## Crystals that contain aluminium: band gaps

The table holds 15 crystals that contain aluminium. It lists their band gaps. VASP was used to compute these with PBE0. The crystal structures were relaxed beforehand with PBEsol. The mean atomic mass does not come from the calculations. The formula fixes it.

| crystal | structure | band gap (eV) | mean atomic mass (u) |
|---|---|---|---|
| Al2In4Sb3P3 | P3m1 | 0.88 | 81 |
| AlGa3Sb3As | R3m | 1.45 | 85 |
| AlGa3In2As6 | P3m1 | 1.49 | 76 |
| AlGa4As4N | I-4m2 | 1.59 | 62 |
| InAlSb2 | R3m | 1.91 | 96 |
| Al5InSb6 | P3m1 | 2.20 | 82 |
| Al3Sb2P | Imm2 | 2.25 | 59 |
| Ti2AlTlS6 | Pmm2 | 2.55 | 52 |
| InAlN2 | P3m1 | 2.79 | 42 |
| AlInP2 | P-4m2 | 3.02 | 51 |
| GaAlN2 | P3m1 | 4.92 | 31 |
| LaAlO3 | I4/mcm | 5.73 | 43 |
| SrZrAl2O6 | R32 | 5.89 | 33 |
| Al3BN4 | Pm | 6.42 | 18 |
| YAlO3 | R-3c | 7.58 | 33 |

The largest band gap belongs to YAlO3, with 7.58 eV. The smallest belongs to Al2In4Sb3P3, with 0.88 eV. Crystals with a larger band gap mostly have a lower mean atomic mass. This is a tendency, not a strict rule. InAlSb2 and Al2In4Sb3P3 go against this tendency. InAlSb2 has the larger band gap, 1.91 eV against 0.88 eV. Yet its mean atomic mass is higher, 96 u against 81 u. The 3 crystals that contain oxygen have a mean band gap of 6.40 eV. The remaining crystals average 2.62 eV.